**Films with (010) faces: calculated density of states near the Fermi level and work function**

The table lists 10 films with (010) faces with their density of states near the Fermi level and work function, calculated with PBEsol in VASP.

```
crystal            crystal structure                     film  DOS within 0.2 eV of the Fermi level (states/eV per atom)  work function (eV)
FeNiB2(010)                     Amm2                    7.1 Å                                                      0.589               4.810
Hf3Sn3Se2O10(010)                  –  10 Å, Se at the surface                                                      0.076               4.406
Sc2Pt3Si2(010)                     –   9 Å, Sc at the surface                                                      0.486               3.805
InPb2Bi3(010)                      –  13 Å, In at the surface                                                      0.529               4.069
PdSi(010)                       Pnma                   13.8 Å                                                      0.342               4.734
Al3Cu2Ir(010)                   Cmmm                   12.5 Å                                                      0.301               4.828
VW(010)                         Cmmm                    4.4 Å                                                      1.396               4.750
SrPb(010)                       Cmcm                   12.2 Å                                                      0.414               2.343
AgAu3(010)                      C2/m                    5.7 Å                                                      0.363               4.845
MnFe2Ni3B3(010)                    –   8 Å, Mn at the surface                                                      0.683               3.904
```

The largest work function belongs to AgAu3(010), at 4.845 eV. The smallest belongs to SrPb(010), at 2.343 eV. In this table, the work function and the density of states near the Fermi level show no clear relation.